Using VASP 6.6.1 with rev-vdW-DF2, we calculated the mean nearest-neighbour distance, density and elastic constant C33 of 11 crystals that contain iodine, and the results are collected in the table. Unlike the other columns, the mean atomic mass comes directly from the formula, not from calculation.

| crystal | structure | mean atomic mass (u) | mean nearest-neighbour distance (Å) | density (g/cm³) | C33 (GPa) |
|---|---|---|---|---|---|
| Hg2ICl | I4mm | 141 | 2.5997 | 7.3 | 85 |
| Ag2PbPI | P3m1 | 116 | 2.6796 | 7.3 | 57 |
| SI2 | rutile | 95 | 2.7150 | 4.3 | 61 |
| HgI | I4/mmm | 164 | 2.7354 | 7.7 | 103 |
| SeI2 | rutile | 111 | 2.8300 | 4.5 | 48 |
| Ag2PbSbI | P3m1 | 134 | 2.8739 | 7.4 | 44 |
| CdIBr | P3m1 | 106 | 2.8920 | 5.4 | 21 |
| Ag2PbBiI | P3m1 | 152 | 2.9465 | 8.1 | 40 |
| PbIBr | P3m1 | 138 | 3.1265 | 5.9 | 18 |
| La2GeI2 | R-3m | 121 | 3.1602 | 5.4 | 30 |
| SnPbI4 | R-3m | 139 | 3.2263 | 5.5 | 20 |

Among all entries, HgI shows the highest elastic constant C33 (103 GPa) and PbIBr the lowest (18 GPa). As a rule, though not always, the entries with a higher elastic constant C33 show a smaller mean nearest-neighbour distance. Consider HgI and Ag2PbPI. Although the elastic constant C33 of HgI is higher (103 GPa against 57 GPa), its mean nearest-neighbour distance is larger: 2.7354 Å against 2.6796 Å.